# Table of bulk modulus and elastic constant C13 for crystals that contain ruthenium

Table lists 19 crystals that contain ruthenium with bulk modulus and elastic constant C13, calculated with PBEsol in the unnamed plane-wave code.

| crystal | structure | bulk modulus (GPa) | C13 (GPa) |
|---|---|---|---|
| CaRu4Sn6 | I-42m | 123 | 90.15 |
| Ti5Ru3 | P4/mmm | 192 | 115.51 |
| Al5RuW2 | P4/mmm | 176 | 119.12 |
| LaSc2RuO6 | R3 | 159 | 121.70 |
| TiCuAgRu | I-4m2 | 187 | 130.15 |
| Al2RuMo5 | P-4m2 | 243 | 130.60 |
| Ti4NbRu5 | P4/m | 239 | 140.69 |
| Al5Ni2PtRu2 | P4/mmm | 194 | 141.16 |
| TaAlCoRu | P4mm | 225 | 149.57 |
| TiAlIrRu | P4mm | 239 | 154.92 |
| TaAl2Ru | I4/mmm | 183 | 157.03 |
| TiRuGe | P-62m | 203 | 157.36 |
| Nb2Ru | I4/mmm | 232 | 162.78 |
| AlCuRu | I4mm | 189 | 171.17 |
| ZrTaNbRu3 | P4mm | 224 | 177.85 |
| Ta5RuW4 | P4/mmm | 268 | 185.41 |
| NbRuN | P4/nmm | 308 | 191.25 |
| NbRuMo2 | P4/mmm | 263 | 211.71 |
| RuMoSiC | P3m1 | 261 | 271.71 |

Range of bulk modulus: from 123 GPa for CaRu4Sn6 to 308 GPa for NbRuN. Crystals with a higher elastic constant C13 mostly have a higher bulk modulus as well.

Exception: AlCuRu has the higher elastic constant C13 (171.17 GPa vs 130.60 GPa for Al2RuMo5), but its bulk modulus is lower (189 GPa vs 243 GPa). 5 crystals contain niobium. Their mean bulk modulus is 253 GPa, against 203 GPa for the rest.